The distance to the site's neighbours, maximum gap near the Fermi level and change in volume per atom of point defects in crystals that contain antimony

The table below lists the calculated distance to the site's neighbours, maximum gap near the Fermi level and change in volume per atom of 9 point defects in crystals that contain antimony. All values were obtained with PBEsol in the unnamed plane-wave code.

```
crystal	crystal structure	defect	mean distance to neighbours (Å)	max. gap near the Fermi level (eV)	change in volume (%)
BaSrCa2Sb2O	I4mm	As-doped, cell of 35 atoms	2.7288	0.42	3.949
CdSbS2Br	C2/m	25% Se	2.6817	1.30	-0.871
Mg3Sb2	P-3m1	Cu-doped, −1.5% biaxial strain in the (0001) plane, cell of 45 atoms	2.6942	0.24	-0.043
InSb	zinc blende	25% Gd	2.9752	0.44	5.705
ScNiSb	half-Heusler	Pt-doped, cell of 48 atoms	2.6893	0.20	1.031
Cu2BiSbS4	Pmn2_1	Mg-doped, cell of 32 atoms	2.4952	0.48	-0.645
Al8SbAs7	C2	Hg-doped, cell of 32 atoms	2.6340	1.04	0.959
Al3In4Sb7	Cm	Sn-doped, cell of 42 atoms	2.7525	0.24	-0.027
AlGa3SbAsP2	Aem2	Si-doped, cell of 32 atoms	2.3417	0.39	-0.495
```

Among these crystals, InSb with 25% Gd has the largest change in volume per atom, at 5.705 %, and CdSbS2Br with 25% Se the smallest, at -0.871 %. There is a general tendency for the change in volume per atom to be larger where the distance to the site's neighbours is larger. One departure from the rule concerns CdSbS2Br with 25% Se and Si-doped AlGa3SbAsP2. Although CdSbS2Br with 25% Se has the larger distance to the site's neighbours (2.6817 Å, compared with 2.3417 Å), its change in volume per atom of -0.871 % is smaller than the -0.495 % of Si-doped AlGa3SbAsP2.